# Table of mean nearest-neighbour distance, surface energy and maximum atomic spin moment, films with (110) faces

Below are the mean nearest-neighbour distance, surface energy and maximum atomic spin moment of 11 films with (110) faces, each obtained from a PBE calculation in the unnamed plane-wave code.

\begin{tabular}{lrrrrr}
\hline
crystal & crystal structure & film & mean nearest-neighbour distance (Å) & surface energy (J/m²) & max. spin moment of an atom (μB) \\
\hline
Co(110) & fcc & 7.5 Å & 2.3772 & 2.466 & 1.87 \\
Fe3Si(110) & Fm-3m & 5.9 Å & 2.4097 & 2.235 & 2.60 \\
Fe4Ni(110) & I4/m & 13.5 Å & 2.4489 & 2.612 & 2.93 \\
ScTaFeCo(110) & P4mm & 8.7 Å & 2.5267 & 1.928 & 0.42 \\
FeNi(110) & P4/mmm & 7.0 Å & 2.4729 & 2.394 & 2.94 \\
MnAlNiSi(110) & F-43m & 4.0 Å & 2.4226 & 1.243 & 3.02 \\
FeCo(110) & CsCl type & 6.0 Å & 2.4268 & 2.331 & 2.89 \\
Fe4Co(110) & I4/m & 13.5 Å & 2.4441 & 2.576 & 2.93 \\
SrEuO2(110) & P4/mmm & 5.1 Å & 2.3888 & 0.426 & 6.46 \\
ScTaCo2(110) & P4/mmm & 6.5 Å & 2.5520 & 1.727 & 0.59 \\
CoPt(110) & P4/mmm & 5.7 Å & 2.6260 & 2.201 & 2.12 \\
\hline
\end{tabular}

SrEuO2(110) sits at the bottom in surface energy with 0.426 J/m². Fe4Ni(110) sits at the top with 2.612 J/m². The maximum atomic spin moment and the surface energy show no consistent connection here. The mean surface energy is 2.346 J/m² among the 6 crystals that contain iron and 1.613 J/m² among the others.